The table lists the shear modulus and density of states near the Fermi level of 7 crystals that contain vanadium, all calculated with PBEsol in Quantum ESPRESSO 7.5.

```
crystal	structure	shear modulus (GPa)	DOS within 0.2 eV of the Fermi level (states/eV per atom)
NbV2W	Heusler	41	1.26
ZrV2Co2	I4/mmm	45	0.81
VNi2	Immm	99	0.85
VRh3	Cu3Au type	179	0.59
V4C3N	Pm-3m	220	0.58
Ta2VN3	P-6m2	254	0.08
VB2	P6/mmm	257	0.39
```

Crystals with a higher density of states near the Fermi level tend to have a lower shear modulus. Not every pair fits, however. Compared with ZrV2Co2, VNi2 has the higher density of states near the Fermi level, 0.85 states/eV per atom against 0.81 states/eV per atom, and still its shear modulus of 99 GPa is higher than the 45 GPa of ZrV2Co2. The shear modulus ranges from 41 GPa for NbV2W up to 257 GPa for VB2.